For 12 point defects in crystals that contain carbon, the outward shift of the neighbours and maximum shift of a host atom were calculated with LDA using Quantum ESPRESSO, and the results are collected in the table below.

| crystal | crystal structure | defect | mean outward shift of neighbours (Å) | max. shift of a host atom (Å) |
|---|---|---|---|---|
| Si4Ge2SnC3 | R3m | Si vacancy (site 3 of 4), cell of 29 atoms | 0.383 | 0.51 |
| Si2GeC | R3m | Si vacancy (4-fold site), cell of 27 atoms | 0.152 | 0.43 |
| Si2CO6 | C2 | Si-on-C antisite, cell of 36 atoms | 0.216 | 0.23 |
| VBC | P-6m2 | C vacancy, cell of 35 atoms | 0.003 | 0.18 |
| Zr2AlC | P6_3/mmc | Zr vacancy, cell of 31 atoms | 0.134 | 0.16 |
| SiC | P6_3mc | C vacancy (site 2 of 2), cell of 31 atoms | -0.001 | 0.09 |
| ZrHfC2 | Pmmn | C vacancy (next to 2 Hf and 4 Zr), cell of 31 atoms | 0.073 | 0.08 |
| Ti4CN3 | Pmmm | Ti vacancy (site 1 of 3), cell of 31 atoms | 0.044 | 0.07 |
| Ti4AlInC2 | P-6m2 | C vacancy, cell of 31 atoms | 0.063 | 0.07 |
| TiAlMoC | P-6m2 | Al-on-Mo antisite, cell of 32 atoms | 0.011 | 0.03 |
| Hf2CN | P-3m1 | C-on-N antisite, cell of 36 atoms | 0.002 | 0.03 |
| Ti2CN | R-3m | C-on-N antisite, cell of 28 atoms | -0.002 | 0.01 |

The Si vacancy in Si4Ge2SnC3 tops the table for outward shift of the neighbours with 0.383 Å, while the C-on-N antisite in Ti2CN comes last with -0.002 Å. As a rule, though not in every case, the maximum shift of a host atom is larger where the outward shift of the neighbours is larger. Compare the C vacancy in ZrHfC2 with the C vacancy in VBC: the former has the larger outward shift of the neighbours, at 0.073 Å against 0.003 Å, but its maximum shift of a host atom of 0.08 Å is smaller than the 0.18 Å of the C vacancy in VBC. Averaged over the 4 crystals that contain silicon, the outward shift of the neighbours is 0.188 Å. The remaining crystals average 0.041 Å.